# A computational survey of density, lattice parameter c and volume per atom in crystals of space group Pmm2 that contain phosphorus

Calculated values of the density, lattice parameter c and volume per atom are presented for 6 crystals of space group Pmm2 that contain phosphorus. The calculations were carried out with Quantum ESPRESSO at the rev-vdW-DF2 level. The mean atomic mass is not a calculated quantity but follows directly from the chemical formula.

| crystal | density (g/cm³) | c (Å) | volume per atom (Å³) | mean atomic mass (u) |
|---|---|---|---|---|
| AlB7P8 | 2.15 | 5.794 | 16.9 | 21.90 |
| Al3B5P8 | 2.15 | 6.141 | 18.5 | 23.92 |
| AlBP2 | 2.17 | 6.364 | 19.1 | 24.93 |
| B2PN | 2.21 | 5.052 | 12.5 | 16.65 |
| Ga2B2PN3 | 3.57 | 5.339 | 13.6 | 29.26 |
| In2B2PN3 | 4.38 | 5.592 | 15.4 | 40.53 |

Across the table, the lattice parameter c spans from 5.052 Å in B2PN up to 6.364 Å in AlBP2. Every crystal occupies the same position in the ranking by volume per atom as in the ranking by lattice parameter c. The 3 crystals that contain aluminium have a mean lattice parameter c of 6.100 Å, compared with 5.328 Å for the remainder.